# Films with (11-20) faces: ionisation energy, minimum direct gap and electron affinity

We calculated the ionisation energy, minimum direct gap and electron affinity of 8 films with (11-20) faces with vdW-DF-cx. The calculations used SIESTA. The table gives the results. Before these calculations, all structures had been relaxed with r2SCAN.

```
crystal             crystal structure             film  ionisation energy (eV)  minimum direct gap (eV)  electron affinity (eV)
Al2GaIn2As5(11-20)                R3m            6.2 Å                    5.11                      0.6                    4.61
InP(11-20)                   wurtzite            4.2 Å                    5.53                      2.0                    3.52
GaBN2(11-20)                     P3m1            4.3 Å                    5.18                      1.6                    3.72
SiGeSn(11-20)                    P3m1  4.2 Å, H-capped                    4.92                      2.1                    2.92
MgZnSeS(11-20)                    R3m            4.0 Å                    6.33                      3.4                    2.96
Al4SbAs2P(11-20)                 P3m1           10.2 Å                    4.91                      1.3                    3.76
ScAl3N4(11-20)                   P3m1            8.0 Å                    4.86                      2.5                    2.32
GaInP2(11-20)                    P3m1            8.0 Å                    5.32                      1.9                    3.62
```

In this table, ionisation energy and minimum direct gap show no clear relation. For the 3 crystals that contain aluminium, the ionisation energy averages 4.96 eV. The remaining crystals average 5.46 eV.